**Maximum shift of a host atom and maximum atomic spin moment for point defects in crystals that contain hafnium**

The maximum shift of a host atom and maximum atomic spin moment given here for 13 point defects in crystals that contain hafnium come from PBE calculations in the unnamed code.

| crystal | crystal structure | defect | max. shift of a host atom (Å) | max. spin moment of an atom (μB) |
|---|---|---|---|---|
| Zr4HfO10 | I4/m | O vacancy (next to 4 Zr), cell of 44 atoms | 0.50 | 0.10 |
| HfZn2SnO6 | R3 | Zn vacancy (site 2 of 2), cell of 39 atoms | 0.25 | 0.20 |
| ZrHf2N4 | Pm | N interstitial, cell of 29 atoms | 0.17 | 0.22 |
| HfTiO4 | C2/m | Hf vacancy, cell of 35 atoms | 1.28 | 0.37 |
| HfSiO4 | I4_1/amd | Hf vacancy, cell of 35 atoms | 0.19 | 0.41 |
| HfO2 | P2_1/c | F interstitial, cell of 25 atoms | 0.72 | 0.53 |
| HfGeO4 | I4_1/a | Ge vacancy, cell of 23 atoms | 0.20 | 0.65 |
| ZrHfSi2O8 | Pm | Si vacancy (site 2 of 2), cell of 23 atoms | 0.48 | 1.14 |
| ZrHfCrN3 | P3m1 | N vacancy (next to 3 Cr and 3 Hf), cell of 35 atoms | 0.06 | 1.89 |
| HfTiCrN3 | Imm2 | Cr vacancy, cell of 29 atoms | 0.14 | 2.05 |
| HfFe2 | cubic Laves | Fe-on-Hf antisite, cell of 24 atoms | 0.12 | 2.85 |
| Hf2FeCuO6 | R3 | Hf interstitial, cell of 41 atoms | 3.20 | 3.39 |
| HfZnFe2O6 | R3 | O vacancy (site 2 of 2), cell of 39 atoms | 0.22 | 3.49 |

The maximum shift of a host atom is largest for the Hf interstitial in Hf2FeCuO6 and smallest for the N vacancy in ZrHfCrN3, at 3.20 Å and 0.06 Å. The maximum atomic spin moment shows no clear dependence on the maximum shift of a host atom in these data. The maximum shift of a host atom averages 1.18 Å among the 3 crystals that contain iron and 0.40 Å among the others.